We run PET-MAD-S 1.6+D3(BJ) calculations in UPET on 16 crystals of three elements and collect their volume per atom and density in the table below. The formula alone fixes the mean atomic mass, so that column needs no calculation.

<table>
<tr><th>crystal</th><th>volume per atom (Å³)</th><th>mean atomic mass (u)</th><th>density (g/cm³)</th></tr>
<tr><td>Li3PS4 (I-42m)</td><td>18.94</td><td>22.5</td><td>2.0</td></tr>
<tr><td>B4PN3 (R-3m)</td><td>11.44</td><td>14.5</td><td>2.1</td></tr>
<tr><td>TiSiS4 (P-4m2)</td><td>22.30</td><td>34.0</td><td>2.5</td></tr>
<tr><td>AlBP2 (R3m)</td><td>15.68</td><td>24.9</td><td>2.6</td></tr>
<tr><td>Li8TiO6 (R-3)</td><td>7.96</td><td>13.3</td><td>2.8</td></tr>
<tr><td>Li2BrCl (R-3m)</td><td>18.06</td><td>32.3</td><td>3.0</td></tr>
<tr><td>Be8Se5S3 (I-4m2)</td><td>15.86</td><td>35.2</td><td>3.7</td></tr>
<tr><td>Na2TeBr6 (Fm-3m)</td><td>31.91</td><td>72.6</td><td>3.8</td></tr>
<tr><td>TiSiO4 (C2/m)</td><td>9.80</td><td>23.3</td><td>4.0</td></tr>
<tr><td>ZrTi3O8 (Cm)</td><td>12.03</td><td>30.2</td><td>4.2</td></tr>
<tr><td>MgZnO2 (R3m)</td><td>11.68</td><td>30.4</td><td>4.3</td></tr>
<tr><td>CdGeP2 (I-42d)</td><td>22.14</td><td>61.7</td><td>4.6</td></tr>
<tr><td>MgSnO2 (P2_1/m)</td><td>15.65</td><td>43.8</td><td>4.6</td></tr>
<tr><td>Ga3InSe4 (P3m1)</td><td>25.50</td><td>80.0</td><td>5.2</td></tr>
<tr><td>InCuBr4 (C2/m)</td><td>26.37</td><td>83.0</td><td>5.2</td></tr>
<tr><td>YPtBi (half-Heusler)</td><td>24.60</td><td>164.3</td><td>11.1</td></tr>
</table>

If we compare any two crystals, the one with the higher mean atomic mass most often has the higher density as well. Not every pair follows it. TiSiS4 has a mean atomic mass of 34.0 u and TiSiO4 one of 23.3 u, but the density of TiSiS4 is 2.5 g/cm³, which is lower than the 4.0 g/cm³ of TiSiO4. More room per atom explains it. TiSiS4 has 22.30 Å³ per atom and TiSiO4 has 9.80 Å³. With density equal to mean atomic mass over volume per atom, that is enough to make TiSiS4 less dense, even though its atoms are heavier. The density runs from 2.0 g/cm³ for Li3PS4 up to 11.1 g/cm³ for YPtBi.